Crystals of space group I-4: calculated effective hole mass, mean nearest-neighbour distance and minimum optical phonon frequency

Below are the calculated effective hole mass, mean nearest-neighbour distance and minimum optical phonon frequency of 6 crystals of space group I-4. All values come from PBE calculations in GPAW.

```
crystal    hole mass (mₑ)  mean nearest-neighbour distance (Å)  min. optical phonon at Γ (cm⁻¹)
SiGeS4                1.3                                 2.17                              100
Al2CuAgS4             0.9                                 2.32                               53
Al5AsP4               0.3                                 2.40                              138
CaGa2Se4              1.1                                 2.52                               67
ZnIn2Se4              0.3                                 2.54                               65
In2HgSe4              0.2                                 2.65                               44
```

Among these crystals, the effective hole mass is largest for SiGeS4, at 1.3 mₑ, and smallest for In2HgSe4, at 0.2 mₑ. The mean nearest-neighbour distance and the effective hole mass tend to run in opposite directions: a larger mean nearest-neighbour distance usually comes with a smaller effective hole mass. CaGa2Se4 and Al2CuAgS4 run against this tendency. The mean nearest-neighbour distance is 2.52 Å for CaGa2Se4 and 2.32 Å for Al2CuAgS4, but the effective hole mass of CaGa2Se4, 1.1 mₑ, is larger than that of Al2CuAgS4, 0.9 mₑ.